The density, formation energy and mean nearest-neighbour distance reported here for 11 crystals of four elements are calculated values. They were obtained with MACE, using MACE-MPA-0+D3(BJ).

```
crystal     structure  density (g/cm³)  formation energy (eV/atom)  mean nearest-neighbour distance (Å)
NaLiTa2O6         R32              7.1                       −2.87                                 2.03
Mg4HfTiO8      P222_1              4.7                       −3.18                                 1.98
BaSrZr2O6        Cmmm              5.7                       −3.46                                 2.24
SiGe2SnO8        Imm2              5.9                       −2.09                                 1.85
Sr2ScNbO6        Pmm2              5.0                       −3.26                                 2.11
LaScAl2O6       I-42m              5.4                       −3.45                                 1.98
YScAlN3          Imm2              4.9                       −1.59                                 2.15
Si2GeSnO8          P3              2.8                       −2.28                                 1.69
MgGe2SnN4          Cm              5.4                       −0.26                                 1.91
ScGaIn2O6          R3              6.2                       −2.33                                 2.05
Ga6Sb3As2P         Cm              5.3                       −0.19                                 2.48
```

The formation energy is highest for Ga6Sb3As2P (−0.19 eV/atom) and lowest for BaSrZr2O6 (−3.46 eV/atom). No clear relation between the density and the formation energy is apparent in this table.

When the crystals are divided according to whether they contain oxygen, the mean formation energy is −2.87 eV/atom for the 8 that do and −0.68 eV/atom for those that do not. The density of LaScAl2O6 is 5.4 g/cm³, close to the 5.3 g/cm³ of Ga6Sb3As2P, whereas the formation energy is −3.45 eV/atom for LaScAl2O6 and −0.19 eV/atom for Ga6Sb3As2P.